Calculated maximum zone-centre phonon frequencies without LO shift of crystals that contain cobalt

Calculations with rev-vdW-DF2 in CP2K 2026.2 gave the maximum zone-centre phonon frequencies without LO shift of 7 crystals that contain cobalt. The table below shows the results. The column for mean atomic mass is taken from the formula of each crystal. It is not a calculated result.

| crystal | max. phonon at Γ, no LO shift (cm⁻¹) | mean atomic mass (u) |
|---|---|---|
| CoTe2 (CdI2 type) | 204.6 | 104.71 |
| TiCoSb (half-Heusler) | 252.7 | 76.19 |
| AlCoAg2 (P4/mmm) | 261.4 | 75.41 |
| CoGe (P2_13) | 288.8 | 65.78 |
| CoSi2 (fluorite) | 330.7 | 38.37 |
| CoSi (P2_13) | 428.1 | 43.51 |
| CoB (Cmcm) | 673.6 | 34.87 |

Most crystals with a higher maximum zone-centre phonon frequency without LO shift show a lower mean atomic mass. Compare CoSi and CoSi2. The maximum zone-centre phonon frequency without LO shift is 428.1 cm⁻¹ for CoSi and 330.7 cm⁻¹ for CoSi2. The mean atomic mass is 43.51 u for CoSi and 38.37 u for CoSi2. So CoSi has the higher maximum zone-centre phonon frequency without LO shift but the higher mean atomic mass. CoB has the highest maximum zone-centre phonon frequency without LO shift in the table (673.6 cm⁻¹). The lowest belongs to CoTe2 (204.6 cm⁻¹).